### Films with (110) faces, surface energy and density of states near the Fermi level

The following 9 films with (110) faces are listed with their surface energy and density of states near the Fermi level, as calculated in Quantum ESPRESSO with PBEsol.

```json
[
  {"crystal": "NiPt(110)", "crystal structure": "P4/mmm", "film": "17.1 Å", "surface energy (J/m²)": 2.47, "DOS within 0.2 eV of the Fermi level (states/eV per atom)": 1.539},
  {"crystal": "Ni3Cu2(110)", "crystal structure": "I4/mmm", "film": "5.2 Å", "surface energy (J/m²)": 2.38, "DOS within 0.2 eV of the Fermi level (states/eV per atom)": 1.492},
  {"crystal": "AlNiCuRh(110)", "crystal structure": "Pmm2", "film": "6.4 Å", "surface energy (J/m²)": 1.65, "DOS within 0.2 eV of the Fermi level (states/eV per atom)": 0.879},
  {"crystal": "TiAlCoCu(110)", "crystal structure": "P4mm", "film": "7.9 Å", "surface energy (J/m²)": 1.88, "DOS within 0.2 eV of the Fermi level (states/eV per atom)": 0.721},
  {"crystal": "TiTaSi4(110)", "crystal structure": "F222", "film": "4.1 Å", "surface energy (J/m²)": 2.20, "DOS within 0.2 eV of the Fermi level (states/eV per atom)": 0.693},
  {"crystal": "TiNbAl2Ru(110)", "crystal structure": "I4mm", "film": "6.5 Å", "surface energy (J/m²)": 1.95, "DOS within 0.2 eV of the Fermi level (states/eV per atom)": 0.625},
  {"crystal": "Nb2CN(110)", "crystal structure": "P4/mmm", "film": "4.4 Å", "surface energy (J/m²)": 1.60, "DOS within 0.2 eV of the Fermi level (states/eV per atom)": 0.621},
  {"crystal": "Al2Pt(110)", "crystal structure": "antifluorite", "film": "10.4 Å", "surface energy (J/m²)": 1.52, "DOS within 0.2 eV of the Fermi level (states/eV per atom)": 0.457},
  {"crystal": "ScTaGa2As2(110)", "crystal structure": "F222", "film": "8.8 Å", "surface energy (J/m²)": 0.86, "DOS within 0.2 eV of the Fermi level (states/eV per atom)": 0.305}
]
```

The density of states near the Fermi level of NiPt(110), 1.539 states/eV per atom, is the highest in the table. That of ScTaGa2As2(110), 0.305 states/eV per atom, is the lowest. The table shows a tendency toward a higher surface energy in crystals with a higher density of states near the Fermi level. The tendency does not hold for AlNiCuRh(110) and TiTaSi4(110). Although the density of states near the Fermi level of AlNiCuRh(110) (0.879 states/eV per atom) is higher than that of TiTaSi4(110) (0.693 states/eV per atom), its surface energy (1.65 J/m²) is lower than that of TiTaSi4(110) (2.20 J/m²). The 3 crystals that contain nickel have a mean density of states near the Fermi level of 1.303 states/eV per atom, the others one of 0.570 states/eV per atom.